For 6 films with (010) faces, the ionisation energy, surface energy and mean nearest-neighbour distance were calculated with PBE in SIESTA 5.4.2 and collected in the table below.

| crystal | crystal structure | film | ionisation energy (eV) | surface energy (J/m²) | mean nearest-neighbour distance (Å) |
|---|---|---|---|---|---|
| BaCl2(010) | Pnma | 4.7 Å | 7.614 | 0.219 | 3.060 |
| ScInN2(010) | Pmmn | 6.9 Å | 4.037 | 0.959 | 2.262 |
| Ba2LaTaO6(010) | C2/m | 6.1 Å | 4.167 | 0.991 | 2.154 |
| HfSn3O8(010) | Cmmm | 10.3 Å | 7.026 | 1.126 | 2.058 |
| Ta2O5(010) | Pmmn | 19.5 Å | 5.318 | 0.680 | 1.922 |
| Li2AlGaO4(010) | C2/m | 4.3 Å | 5.240 | 1.939 | 1.902 |

Of the crystals listed, Li2AlGaO4(010) had the highest surface energy, 1.939 J/m², and BaCl2(010) had the lowest surface energy, 0.219 J/m². The table showed a tendency for crystals of higher surface energy to have a smaller mean nearest-neighbour distance. Not every crystal followed this tendency. Ba2LaTaO6(010), with a surface energy of 0.991 J/m², had a higher surface energy than Ta2O5(010) (0.680 J/m²), yet its mean nearest-neighbour distance of 2.154 Å was larger than the 1.922 Å of Ta2O5(010).